Computed change in volume per atom and distance to the site's neighbours of selected lithium-doped crystals

Using PBE in VASP, I worked out the change in volume per atom and distance to the site's neighbours for 11 lithium-doped crystals, and these calculated values make up the table below.

```
crystal    crystal structure                                                              defect  change in volume (%)  mean distance to neighbours (Å)
MgZnCd2O4               P3m1                                          Li-doped, cell of 32 atoms                -2.901                            2.027
Cu                       fcc                                          Li-doped, cell of 27 atoms                 0.053                            2.571
Si                   diamond                                          Li-doped, cell of 32 atoms                 0.795                            2.498
SrMg2As2               P-3m1  Li-doped, −3% biaxial strain in the (0001) plane, cell of 30 atoms                -0.001                            2.663
MgZn2CdO4                 Pm                                          Li-doped, cell of 32 atoms                -0.982                            2.002
MgCu2            cubic Laves                                          Li-doped, cell of 24 atoms                 0.611                            2.495
ZrTiNi2O6                 R3                                          Li-doped, cell of 40 atoms                -0.558                            2.175
MgZn2            cubic Laves                                          Li-doped, cell of 24 atoms                -0.072                            2.597
NiCO3                   R-3c                                          Li-doped, cell of 40 atoms                -0.334                            2.162
Mg3ZnO4                 Cmmm                                          Li-doped, cell of 32 atoms                -0.941                            2.181
MgGeP2                 I-42d                                          Li-doped, cell of 32 atoms                -0.764                            2.479
```

The data suggest that the change in volume per atom tends to increase with the distance to the site's neighbours, even if not every crystal follows this. Li-doped SrMg2As2 and Li-doped Si are a case where the tendency fails, since Li-doped SrMg2As2 has the larger distance to the site's neighbours (2.663 Å compared with 2.498 Å) but a change in volume per atom that is smaller (-0.001 % compared with 0.795 %).

The distance to the site's neighbours ranges from 2.002 Å for Li-doped MgZn2CdO4 up to 2.663 Å for Li-doped SrMg2As2. If the table is split into the 5 crystals that contain oxygen and the remainder, the mean distance to the site's neighbours is 2.109 Å for the first group and 2.550 Å for the second.